**Calculated minimum direct gaps of crystals that contain silicon**

We calculated the minimum direct gaps of 13 crystals that contain silicon. The method was SCAN, and the runs were done in VASP. One point on the geometry. The structures come from an earlier relaxation with PBEsol. Keep in mind that the mean atomic mass is not computed. It is fixed by the formula.

```
crystal           minimum direct gap (eV)  mean atomic mass (u)
SiO2 (I-4m2)                        6.450                    20
NaAlSi2O6 (C2/c)                    6.058                    20
SiC (wurtzite)                      4.471                    20
MgSiN2 (I-42d)                      4.248                    20
Si2SnO6 (C2)                        4.080                    30
Si2SnCO8 (P-4m2)                    3.777                    26
Zr3SiO8 (P2/m)                      3.195                    36
In2SiGeO7 (Cm)                      3.089                    40
SiGeSn2O8 (Imm2)                    2.272                    39
TiSiC2 (P6_3mc)                     1.200                    25
Si3C (R3)                           1.096                    24
Si3Ge4Sn (P-4m2)                    0.489                    62
RuSi (P2_13)                        0.421                    65
```

SiO2 has the largest minimum direct gap here, 6.450 eV. RuSi has the smallest, 0.421 eV. Now compare the mean atomic mass with the minimum direct gap. Crystals whose mean atomic mass is higher mostly have a smaller minimum direct gap. This is a tendency, not a strict rule. Not every pair follows this. For Zr3SiO8, the mean atomic mass is 36 u, above the 24 u of Si3C. But the minimum direct gap of Zr3SiO8 is 3.195 eV, which is larger than the 1.096 eV of Si3C.